Calculated with PBEsol in VASP: volume per atom and density of 11 crystals of space group Fmm2. The mean atomic mass is not a calculated result. It follows from the formula.

| crystal | volume per atom (Å³) | density (g/cm³) | mean atomic mass (u) |
|---|---|---|---|
| TiSi3O8 | 19.376 | 1.858 | 22 |
| HfSi2SnO8 | 23.221 | 2.869 | 40 |
| Si3Ge | 21.814 | 2.986 | 39 |
| Si3Sn | 24.540 | 3.434 | 51 |
| Cs2MnH3F3 | 18.835 | 3.730 | 42 |
| Cs2PtCl3F3 | 25.374 | 4.539 | 69 |
| Si3Pb | 25.556 | 4.734 | 73 |
| WMoO5 | 17.608 | 4.847 | 51 |
| In2Ag2TeSe3 | 28.620 | 5.874 | 101 |
| LuVIn | 20.677 | 9.121 | 114 |
| CoNi12PdPt2 | 11.333 | 11.538 | 79 |

Of all entries, In2Ag2TeSe3 shows the largest volume per atom (28.620 Å³) and CoNi12PdPt2 the smallest (11.333 Å³). Here the mean atomic mass varies without a clear connection to the volume per atom. Down the group the volume per atom climbs without a break: Si3Ge 21.814 Å³, Si3Sn 24.540 Å³, Si3Pb 25.556 Å³.